Calculated band gaps, crystals that contain chlorine

The band gaps given here for 11 crystals that contain chlorine came from WC calculations run in FLEUR. Before these calculations, all structures were relaxed with r2SCAN. The mean atomic mass in the table was not a result of the calculations but followed from the formula.

| crystal | structure | mean atomic mass (u) | band gap (eV) |
|---|---|---|---|
| SrClF | P4/nmm | 47.4 | 5.783 |
| KCl | rock salt | 37.3 | 5.125 |
| MgHCl | P6_3/mmc | 20.3 | 3.000 |
| SnClF | P4/nmm | 57.7 | 2.283 |
| SnPbBiSbCl2O4 | Amm2 | 79.2 | 2.007 |
| SnPbSb2Cl2O4 | Amm2 | 70.4 | 1.759 |
| Rb2AgSbCl6 | Fm-3m | 61.3 | 1.162 |
| InCl | Cmcm | 75.1 | 1.116 |
| Ba2TlPCl2 | P-6m2 | 96.8 | 0.619 |
| Rb2CuSbCl6 | Fm-3m | 56.9 | 0.577 |
| Bi2AsSeCl | I-4m2 | 121.5 | 0.000 |

At the two ends of the range of band gap stood SrClF with 5.783 eV and Bi2AsSeCl with 0.000 eV. A larger band gap tended to go with a lower mean atomic mass in this table. An example that did not follow was SnPbBiSbCl2O4 against Rb2CuSbCl6. The band gap was 2.007 eV for SnPbBiSbCl2O4 and 0.577 eV for Rb2CuSbCl6, yet the mean atomic mass of SnPbBiSbCl2O4 (79.2 u) was higher than that of Rb2CuSbCl6 (56.9 u).